Cadmium-doped crystals: distance to the site's neighbours and density of states near the Fermi level

This table covers 8 cadmium-doped crystals. Their distance to the site's neighbours and density of states near the Fermi level were calculated with PBEsol using the unnamed code.

| crystal | crystal structure | defect | mean distance to neighbours (Å) | DOS within 0.4 eV of the Fermi level (states/eV per atom) |
|---|---|---|---|---|
| Pd5GeSn | P4/mmm | Cd-doped, cell of 28 atoms | 2.828 | 0.27 |
| TiAlCu2 | Heusler | Cd-doped, cell of 32 atoms | 2.658 | 0.44 |
| Al3In | I4/mmm | Cd-doped, cell of 32 atoms | 3.017 | 0.42 |
| NbAl3 | I4/mmm | Cd-doped, cell of 36 atoms | 2.848 | 0.22 |
| TiAl | P4/mmm | Cd-doped, cell of 32 atoms | 2.873 | 0.91 |
| InNi | CsCl type | Cd-doped, cell of 32 atoms | 2.717 | 0.49 |
| Al6CoNiCu2 | P3m1 | Cd-doped, cell of 30 atoms | 2.697 | 0.22 |
| Al3Ni | Cmmm | Cd-doped, cell of 32 atoms | 2.768 | 0.43 |

The density of states near the Fermi level gives little guide to the distance to the site's neighbours here.